Using MACE 0.3.16 with MACE-MPA-0, the density and volume per atom were calculated for 10 crystals that contain carbon, and the table below presents them side by side. While the other values are calculated, the mean atomic mass simply follows from the chemical formula of each crystal.

| crystal | structure | density (g/cm³) | mean atomic mass (u) | volume per atom (Å³) |
|---|---|---|---|---|
| TiSi6C7 | R3m | 3.3 | 21.46 | 11.0 |
| V2C | CdI2 type | 5.8 | 37.96 | 10.9 |
| Zr2TiC3 | Immm | 6.0 | 44.39 | 12.4 |
| MgSnSeC | I2_12_12_1 | 4.7 | 58.50 | 20.6 |
| Ge5C | I-4m2 | 5.5 | 62.53 | 18.8 |
| TiWCN | P3m1 | 10.6 | 64.43 | 10.1 |
| Ti2Ta3NbC6 | C2 | 10.2 | 66.96 | 10.9 |
| Ta3NbC4 | C2/c | 12.6 | 85.47 | 11.3 |
| Hf2TaC3 | I4/mmm | 13.2 | 95.66 | 12.0 |
| TaC | R-3m | 11.7 | 96.48 | 13.7 |

A general trend links the two properties, in that a higher mean atomic mass usually comes with a higher density. MgSnSeC and V2C run against this tendency. MgSnSeC has the higher mean atomic mass (58.50 u against 37.96 u), while its density of 4.7 g/cm³ is lower than the 5.8 g/cm³ of V2C. Density is the mean atomic mass divided by the volume per atom, and this explains why MgSnSeC is less dense than V2C despite its heavier atoms. Those atoms take up more room, 20.6 Å³ as opposed to 10.9 Å³, and the larger volume outweighs the higher mass. Hf2TaC3 stands out with a density of 13.2 g/cm³, the highest in the table, while the density of TiSi6C7, at 3.3 g/cm³, is the lowest. A mean density of 11.9 g/cm³ is found for the 4 crystals that contain tantalum, against 6.0 g/cm³ for all the rest.